A look at crystals that contain manganese through their density and maximum atomic spin moment

The table below lists the density and maximum atomic spin moment of 10 crystals that contain manganese, all calculated with r2SCAN in VASP 6.6.1.

| crystal | structure | density (g/cm³) | max. spin moment of an atom (μB) |
|---|---|---|---|
| Ba3Mn2O8 | R-3m | 5.3 | 1.68 |
| BaMnO3 | R3m | 6.2 | 2.74 |
| Ca3Mn2O7 | Cmc2_1 | 4.3 | 2.76 |
| Nb2MnCo3 | P6_3/mmc | 8.7 | 2.81 |
| MnCu2Sn | Cmcm | 8.3 | 3.90 |
| Mn3PtO | P-4m2 | 9.3 | 4.10 |
| MnSe | NiAs type | 5.6 | 4.32 |
| MgMnO2 | C2/m | 4.6 | 4.48 |
| MnSbS2Br | C2/m | 4.5 | 4.48 |
| MnTlF3 | cubic perovskite | 6.9 | 4.62 |

There is no evident pattern connecting the maximum atomic spin moment with the density among these crystals.